### Table of densities of states near the Fermi level for crystals that contain chlorine

The following table contains the densities of states near the Fermi level of 7 crystals that contain chlorine. None of the values are measured. They were obtained from calculations with LDA in GPAW 26.7.0. All structures had first been relaxed using PBE+D3(BJ), and these calculations start from the relaxed geometries. Unlike the other columns, the mean atomic mass is not calculated but is fixed by the chemical formula.

```
crystal     structure  DOS within 0.2 eV of the Fermi level (states/eV per atom)  mean atomic mass (u)
OsI2Cl2          Cmmm                                                       0.88                 103.0
Ru2BrCl5         Amm2                                                       0.73                  57.4
ScNbAs2Cl2      P-6m2                                                       0.66                  59.8
Ni3P3TeCl3         R3                                                       0.63                  50.3
NbBiAs2Cl2      P-6m2                                                       0.56                  87.1
Cu2SnP2Cl2       Fmm2                                                       0.33                  54.1
Ag2PH2Cl         Amm2                                                       0.08                  47.4
```

A higher density of states near the Fermi level usually goes together with a higher mean atomic mass in this table. The comparison of Ru2BrCl5 with NbBiAs2Cl2 runs against this pattern. Although Ru2BrCl5 has a higher density of states near the Fermi level (0.73 states/eV per atom versus 0.56 states/eV per atom), its mean atomic mass of 57.4 u is lower than that of NbBiAs2Cl2 (87.1 u). If the table is divided into the 3 crystals that contain phosphorus and the others, the mean density of states near the Fermi level of the two groups is 0.35 states/eV per atom and 0.71 states/eV per atom respectively.